Table of band gap and effective hole mass: crystals that contain tantalum

For 7 crystals that contain tantalum, band gap and effective hole mass were calculated with WC in SIESTA, and the table gives the results. Relaxation of the structures was done earlier, with PBEsol. Mean atomic masses come from the formulas, not from the calculations.

```
crystal      structure  band gap (eV)  hole mass (mₑ)  mean atomic mass (u)
Ta2O5             C2/c          3.026            3.76                    63
LuSc5Ta2O14         C2          3.340            1.76                    45
YTaO4            P-4m2          2.278            1.32                    56
TaNbIn2O8           P2          3.275            1.97                    53
Sr2ScTaO6       P4/mmm          1.293            1.43                    50
TaCoSn2O6        Fm-3m          0.526            1.11                    57
Li16Ta2P8O         R-3          1.775            1.13                    27
```

At the ends of the band gap range stand TaCoSn2O6, with 0.526 eV, and LuSc5Ta2O14, with 3.340 eV. As a rule, though not in every case, the crystals with a larger effective hole mass also have a larger band gap. An exception is Ta2O5. Its effective hole mass, 3.76 mₑ, is larger than that of LuSc5Ta2O14, 1.76 mₑ, but its band gap, 3.026 eV, is smaller than the 3.340 eV of LuSc5Ta2O14. The effective hole mass hardly separates TaCoSn2O6 (1.11 mₑ) from Li16Ta2P8O (1.13 mₑ). Their band gaps, 0.526 eV and 1.775 eV, are clearly apart.